### Calculated shear modulus, density and band gap for crystals that contain boron

For 8 crystals that contain boron, shear modulus, density and band gap as calculated with PBE+D3(BJ) using CP2K.

| crystal | structure | shear modulus (GPa) | density (g/cm³) | band gap (eV) |
|---|---|---|---|---|
| B4PN3 | P-43m | 272 | 3.313 | 1.790 |
| GaCu2BSe4 | I-4 | 34 | 5.600 | 0.864 |
| AlBAs2 | P-4m2 | 64 | 4.311 | 0.699 |
| B2PN | P-4m2 | 221 | 3.214 | 0.536 |
| InBAs2 | P-4m2 | 42 | 5.607 | 0.000 |
| InBSbN | P3m1 | 45 | 6.204 | 0.000 |
| AlInB2Sb4 | P-4m2 | 35 | 5.478 | 0.000 |
| AlBSbN | R3m | 61 | 4.972 | 0.000 |

Where shear modulus is higher, density is mostly lower. For InBSbN the shear modulus is higher than for GaCu2BSe4 (45 GPa, 34 GPa), but the density is higher (6.204 g/cm³, 5.600 g/cm³). PBE+D3(BJ) tends to give band gaps below the measured values.